## Substitution energy and distance to the site's neighbours of point defects in crystals that contain tin

All entries are calculated values: the substitution energy and distance to the site's neighbours of 7 point defects in crystals that contain tin, computed with PBEsol using VASP.

```
crystal	crystal structure	defect	substitution energy (eV)	mean distance to neighbours (Å)
Sn3N4	P6_3/m	O-doped, cell of 28 atoms	-2.4	2.091
Si5Sn	P3m1	In-doped, cell of 24 atoms	0.4	2.528
Zr10Sn7	P-31m	As-doped, cell of 34 atoms	-2.5	2.659
Si3Sn	P-3m1	B-doped, cell of 32 atoms	0.8	2.135
ZnCdSnO4	Imma	Ga-doped, cell of 28 atoms	1.1	2.053
TiSn3Se2S6	Cm	As-doped, cell of 24 atoms	1.7	2.761
Zn4GeSnO8	F-43m	Cd-doped, cell of 28 atoms	1.1	2.248
```

Among these crystals, As-doped TiSn3Se2S6 has the highest substitution energy (1.7 eV) and As-doped Zr10Sn7 the lowest substitution energy (-2.5 eV). The distance to the site's neighbours shows no systematic dependence on the substitution energy for these crystals. The defects are neutral, and their energies refer to atoms exchanged with the pure elements.